## Crystals that contain nitrogen and their calculated density and mean nearest-neighbour distance

For 10 crystals that contain nitrogen, the density and mean nearest-neighbour distance given below were obtained from MACE-MPA-0 calculations performed in MACE 0.3.16. The mean atomic mass is not a result of the calculations but follows directly from the chemical formula.

```
crystal            density (g/cm³)  mean nearest-neighbour distance (Å)  mean atomic mass (u)
ZrSi4GeN8 (I-4)              4.161                               1.7762                  27.7
Sc5PN4 (I4/m)                4.016                               2.1950                  31.2
Mg2SiSnN4 (Pm)               4.108                               1.8937                  31.4
Al2Ga2P3N (R3m)              3.360                               2.2261                  37.5
YScIn2N4 (Cmmm)              6.668                               2.3249                  52.4
PbPN3 (Amm2)                 6.104                               1.7482                  56.0
TaNb5N6 (Pmm2)               9.247                               2.2249                  60.8
Hf2TiCN2 (I4/mmm)           10.951                               2.1974                  74.1
ZrHf2C2N (Imm2)             10.893                               2.2983                  81.0
Ta4Nb2N3 (C2/m)             12.850                               2.1624                 105.7
```

For the majority of entries, a higher mean atomic mass is accompanied by a higher density. Al2Ga2P3N and ZrSi4GeN8 run counter to this trend. The mean atomic mass is 37.5 u for Al2Ga2P3N and 27.7 u for ZrSi4GeN8, whereas the density is 3.360 g/cm³ and 4.161 g/cm³, so that the density of Al2Ga2P3N is lower despite its higher mean atomic mass.

That Al2Ga2P3N is less dense than ZrSi4GeN8 despite its heavier atoms is explained by the room its atoms occupy: the volume per atom is 18.554 Å³, compared with 11.068 Å³. For the 3 crystals that contain phosphorus, the density averages 4.493 g/cm³. The other crystals average 8.411 g/cm³. Among the entries, the highest density belongs to Ta4Nb2N3, at 12.850 g/cm³, and the lowest to Al2Ga2P3N, at 3.360 g/cm³.